The table lists the band gaps of 6 crystals of space group P-3m1, calculated with PBE in PySCF 2.15.1. All structures used here were relaxed beforehand with r2SCAN. The mean atomic mass follows from the formula alone and does not depend on the calculations.

| crystal | band gap (eV) | mean atomic mass (u) |
|---|---|---|
| Hf2SnO6 | 2.68 | 63.52 |
| In4Au3Sn2 | 0.00 | 143.07 |
| Cs2PtC2 | 1.24 | 96.98 |
| K2PtSi2 | 0.00 | 65.89 |
| CaMg2N2 | 2.15 | 23.34 |
| Hf2TiO6 | 1.89 | 55.65 |

Crystals with a higher mean atomic mass tend to have a smaller band gap. Hf2SnO6 departs from this trend. Its mean atomic mass is higher than that of CaMg2N2 (63.52 u against 23.34 u), yet its band gap is larger (2.68 eV against 2.15 eV). Band gaps calculated with PBE are usually smaller than measured ones.